**Volume per atom, formation energy and density for a set of crystals of space group P31m that contain antimony**

The volume per atom, formation energy and density of 8 crystals of space group P31m that contain antimony are listed below. They were computed with UPET, using PET-OMAD-S. The mean atomic mass in the table was not calculated. It is taken from the formula.

\begin{tabular}{lrrrr}
\hline
crystal & mean atomic mass (u) & volume per atom (Å³) & formation energy (eV/atom) & density (g/cm³) \\
\hline
Sr3Zn6Sb3AsP2 & 77.2 & 23.363 & -0.5462 & 5.48 \\
Sr3Zn6Sb5As & 89.3 & 25.553 & -0.4993 & 5.80 \\
Sr3Zn6SbAs5 & 76.8 & 22.572 & -0.6188 & 5.65 \\
Ca6Sb3Br2Cl & 66.8 & 34.070 & -1.4474 & 3.25 \\
Al2Ga3InSb6 & 92.4 & 29.662 & -0.1049 & 5.17 \\
Al3GaIn5Sb3As6 & 85.5 & 27.755 & -0.1791 & 5.12 \\
In6Sb3AsP2 & 99.3 & 30.285 & -0.0938 & 5.44 \\
Sr3Al6In2CdSb3 & 75.5 & 27.269 & -0.1843 & 4.60 \\
\hline
\end{tabular}

The volume per atom of Ca6Sb3Br2Cl is 34.070 Å³, the largest in the table. The volume per atom of Sr3Zn6SbAs5 is 22.572 Å³, the smallest. The table shows an inverse link. A higher density mostly comes with a smaller volume per atom.

In6Sb3AsP2 does not fit the pattern when set beside Sr3Al6In2CdSb3. Its density is higher (5.44 g/cm³ against 4.60 g/cm³). Its volume per atom is larger (30.285 Å³ against 27.269 Å³). The higher density of In6Sb3AsP2 comes from its heavier atoms. Their mean mass is 99.3 u, against 75.5 u for Sr3Al6In2CdSb3. The larger volume per atom of In6Sb3AsP2 does not offset this.